### Computed electron affinity, band gap and ionisation energy of selected films that contain aluminium

Listed below are the electron affinity, band gap and ionisation energy of 9 films that contain aluminium. All values were calculated at the HSEsol level, with VASP used throughout. Prior to these calculations, the structures were relaxed with PBEsol.

```
crystal            crystal structure                   film  electron affinity (eV)  band gap (eV)  ionisation energy (eV)
ScAlAsP(100)                  Pmn2_1                  6.1 Å                    3.64            1.5                     5.1
AlIn2Sb2As(11-20)               P3m1                  8.9 Å                    3.84            1.5                     5.3
Al2CS(11-20)                     R3m                  3.4 Å                    2.71            2.6                     5.3
ScAlIn2N4(010)                     –  8 Å, N at the surface                    3.38            2.2                     5.6
AlGaPN(11-20)                   P3m1                  5.2 Å                    3.86            2.0                     5.9
Al2CO(11-20)                   P-6m2                  6.9 Å                    2.63            3.3                     5.9
Al2InAsP2(11-20)                P3m1                  6.0 Å                    4.84            1.1                     5.9
Ga3AlN4(010)                      Cm                  4.7 Å                    3.66            2.7                     6.3
Al2PN(11-20)                    P3m1                  3.5 Å                    2.86            3.6                     6.4
```

Where the electron affinity is larger, the band gap is mostly smaller. Not every pair fits. For Ga3AlN4(010) the electron affinity is 3.66 eV and the band gap is 2.7 eV. For ScAlIn2N4(010) they are 3.38 eV and 2.2 eV. The band gap of Ga3AlN4(010) is larger, although its electron affinity is larger. The electron affinity ranges from 2.63 eV for Al2CO(11-20) to 4.84 eV for Al2InAsP2(11-20).